**Calculated maximum atomic spin moment and formation energy for crystals that contain sulfur**

Below you'll find the maximum atomic spin moment and formation energy of 9 crystals that contain sulfur. Everything was calculated in SIESTA 5.4.2 at the PBEsol level. Just to be clear, the mean atomic mass comes from the formula, not from the calculations.

\begin{tabular}{lrrr}
\hline
crystal & max. spin moment of an atom (μB) & formation energy (eV/atom) & mean atomic mass (u) \\
\hline
Cr4InAuS8 (F-43m) & 2.8 & -0.7652 & 55.45 \\
Li2TaVGa2S8 (C2/m) & 1.5 & -1.0494 & 45.84 \\
MnNiSeS (R3m) & 3.4 & -0.3554 & 56.17 \\
Mn4Se3S (P-43m) & 4.6 & -0.2357 & 61.09 \\
MnZnSeS (R3m) & 4.2 & -0.4794 & 57.84 \\
Fe2PbS2O (Pmmn) & 2.7 & -0.5946 & 66.50 \\
NaLiMn4S8 (F-43m) & 2.5 & -0.8347 & 36.15 \\
MnCuS2 (R-3m) & 2.0 & -0.4138 & 45.65 \\
Mn2NiS4 (spinel) & 2.4 & -0.7920 & 42.40 \\
\hline
\end{tabular}

Roughly speaking, crystals with a higher formation energy tend to have a larger maximum atomic spin moment too. It doesn't hold for MnCuS2 compared with Cr4InAuS8. Its formation energy is higher (-0.4138 eV/atom against -0.7652 eV/atom), yet its maximum atomic spin moment, at 2.0 μB, is smaller than that of Cr4InAuS8, at 2.8 μB. If you split off the 3 crystals that contain selenium, their average maximum atomic spin moment is 4.1 μB, compared with 2.3 μB for the others.

The calculations say nothing about whether each of these crystals can be made, and some of them exist only on paper.